# A table of density and volume per atom for crystals of space group P4/nmm

Below are the density and volume per atom of 8 crystals of space group P4/nmm. All values were calculated with r2SCAN+D3(BJ) in VASP.

```
crystal   density (g/cm³)  volume per atom (Å³)
Bi2Se2O               8.2                23.855
BaCuTeF               6.4                22.539
BaCuSeF               6.2                20.034
CaPbF4                5.9                15.110
CuBr                  5.6                21.173
BaCuSF                5.6                18.625
SrSbSe2F              5.4                23.773
SrCaBr4               3.7                33.408
```

Comparing the density with the volume per atom across the table reveals no clear pattern. The density is calculated as the mean atomic mass divided by the volume per atom, then multiplied by 1.6605 to convert from u per Å³ to g/cm³.